### Crystals of space group P3m1: density of states near the Fermi level, mean nearest-neighbour distance, band gap and density

All values below are calculated results, not measurements: density of states near the Fermi level, mean nearest-neighbour distance, band gap and density of 19 crystals of space group P3m1, obtained with TPSS using VASP.

```
crystal     DOS within 0.2 eV of the Fermi level (states/eV per atom)  mean nearest-neighbour distance (Å)  band gap (eV)  density (g/cm³)
Al2InBAs4                                                         0.1                                2.364            0.0            4.459
SiGe3Sn2                                                          0.1                                2.569            0.0            4.960
AlGa3As2N2                                                        0.1                                2.102            0.0            5.158
Al2InAsN2                                                         0.1                                2.071            0.0            4.680
Si3GeSnC3                                                         0.2                                1.993            0.0            4.560
Al3NiPt                                                           0.2                                2.481            0.0            7.463
Si3C                                                              0.2                                2.027            0.0            2.720
MgHg2AsP                                                          0.2                                2.740            0.0            7.991
Al3SbPN                                                           0.2                                2.186            0.0            3.569
WSi2C3                                                            0.3                                1.910            0.0            6.813
WSiC2                                                             0.3                                1.935            0.0            8.386
ZrHfNb2N4                                                         0.3                                2.236            0.0            9.326
HfMoN                                                             0.3                                2.166            0.0           11.637
In4Au3Sn2                                                         0.4                                2.868            0.0            9.693
HfTi2CN2                                                          0.4                                2.170            0.0            8.266
TaSi2C3                                                           0.4                                1.934            0.0            6.470
HfTaNbN3                                                          0.4                                2.214            0.0           12.291
TiTaNbN3                                                          0.4                                2.164            0.0            9.609
TaSiC2                                                            0.5                                1.961            0.0            7.839
```

In most cases, the crystal with the higher density also has the higher density of states near the Fermi level. HfMoN goes against this: its density is higher than that of TaSiC2 (11.637 g/cm³ against 7.839 g/cm³), yet its density of states near the Fermi level is lower (0.3 states/eV per atom against 0.5 states/eV per atom). Mean density: 10.380 g/cm³ for the 4 crystals that contain hafnium, 6.291 g/cm³ for the remaining ones. Of all entries, HfTaNbN3 has the highest density, at 12.291 g/cm³. Si3C has the lowest, at 2.720 g/cm³. With density at 7.991 g/cm³ and 7.839 g/cm³, MgHg2AsP and TaSiC2 are almost equal there, yet their density of states near the Fermi level differs: 0.2 states/eV per atom against 0.5 states/eV per atom.